Table of crystals that contain cobalt with density, mean nearest-neighbour distance and density of states near the Fermi level

The table lists density, mean nearest-neighbour distance and density of states near the Fermi level for 8 crystals that contain cobalt. I calculated all values with PBE in GPAW 26.7.0.

```json
[
  {"crystal": "Co2CS", "structure": "Pmn2_1", "density (g/cm³)": 6.0, "mean nearest-neighbour distance (Å)": 1.97, "DOS within 0.2 eV of the Fermi level (states/eV per atom)": 0.8},
  {"crystal": "FeCoB", "structure": "Fmmm", "density (g/cm³)": 7.8, "mean nearest-neighbour distance (Å)": 2.14, "DOS within 0.2 eV of the Fermi level (states/eV per atom)": 0.8},
  {"crystal": "ZrCo3B2", "structure": "P6/mmm", "density (g/cm³)": 7.7, "mean nearest-neighbour distance (Å)": 2.19, "DOS within 0.2 eV of the Fermi level (states/eV per atom)": 0.5},
  {"crystal": "Co2Si", "structure": "P6_3/mmc", "density (g/cm³)": 7.5, "mean nearest-neighbour distance (Å)": 2.32, "DOS within 0.2 eV of the Fermi level (states/eV per atom)": 0.9},
  {"crystal": "Co3NiGe4", "structure": "R3", "density (g/cm³)": 8.7, "mean nearest-neighbour distance (Å)": 2.39, "DOS within 0.2 eV of the Fermi level (states/eV per atom)": 0.5},
  {"crystal": "Co2Pt4Ge3", "structure": "Amm2", "density (g/cm³)": 14.1, "mean nearest-neighbour distance (Å)": 2.44, "DOS within 0.2 eV of the Fermi level (states/eV per atom)": 0.7},
  {"crystal": "HfFeCo3Ni3", "structure": "P4mm", "density (g/cm³)": 10.0, "mean nearest-neighbour distance (Å)": 2.51, "DOS within 0.2 eV of the Fermi level (states/eV per atom)": 0.8},
  {"crystal": "HfCo4Mo", "structure": "F-43m", "density (g/cm³)": 11.0, "mean nearest-neighbour distance (Å)": 2.52, "DOS within 0.2 eV of the Fermi level (states/eV per atom)": 1.7}
]
```

Crystals with a larger mean nearest-neighbour distance mostly have a higher density too. Co2Si and FeCoB go against this. Co2Si has the larger mean nearest-neighbour distance (2.32 Å against 2.14 Å), yet its density is lower: 7.5 g/cm³ against 7.8 g/cm³. HfCo4Mo has the largest mean nearest-neighbour distance in the table, 2.52 Å. Co2CS has the smallest, 1.97 Å.